All values of maximum shift of a host atom and outward shift of the neighbours in the table refer to 9 point defects in crystals that contain aluminium and were computed with VASP 6.6.1 at the PBEsol level.

```
crystal       crystal structure                                                       defect  max. shift of a host atom (Å)  mean outward shift of neighbours (Å)
Al2In4Sb3As3               P3m1         Al vacancy (next to 1 As and 3 Sb), cell of 35 atoms                          0.476                                -0.345
ZnAlGaO4                   Imma                                 Al vacancy, cell of 27 atoms                          0.238                                 0.213
Al4CuIr                    I422                          Cu-on-Ir antisite, cell of 24 atoms                          0.092                                -0.009
Al5GaSb2P4                   Cm  Al-on-Sb antisite (next to 3 Al and 1 Ga), cell of 24 atoms                          0.142                                -0.072
Al4CuRu                  P4/mmm                          Ru-on-Al antisite, cell of 24 atoms                          0.558                                -0.163
Al2Ga2SbAs3                 R3m                  Ga vacancy (next to 4 As), cell of 31 atoms                          0.235                                -0.203
AlIn3SbAs3                  R3m                          Al-on-In antisite, cell of 32 atoms                          0.147                                -0.136
Sc2Al2InN5                 R-3m          N vacancy (next to 3 Al and 3 Sc), cell of 39 atoms                          0.081                                 0.066
Al2GaAs2P                  P3m1         As vacancy (next to 3 Al and 1 Ga), cell of 23 atoms                          0.618                                -0.213
```

Of all entries, the Al vacancy in ZnAlGaO4 shows the largest outward shift of the neighbours, 0.213 Å, and the Al vacancy in Al2In4Sb3As3 the smallest, -0.345 Å. In general, a larger maximum shift of a host atom goes along with a smaller outward shift of the neighbours in this set. For the Al vacancy in ZnAlGaO4 and the Al-on-Sb antisite in Al5GaSb2P4 the tendency does not hold. With 0.238 Å, the maximum shift of a host atom of the Al vacancy in ZnAlGaO4 is larger than the 0.142 Å of the Al-on-Sb antisite in Al5GaSb2P4, yet its outward shift of the neighbours, 0.213 Å, is larger than -0.072 Å. For the 4 crystals that contain arsenic, the mean outward shift of the neighbours amounts to -0.224 Å, whereas the other crystals have a mean of 0.007 Å.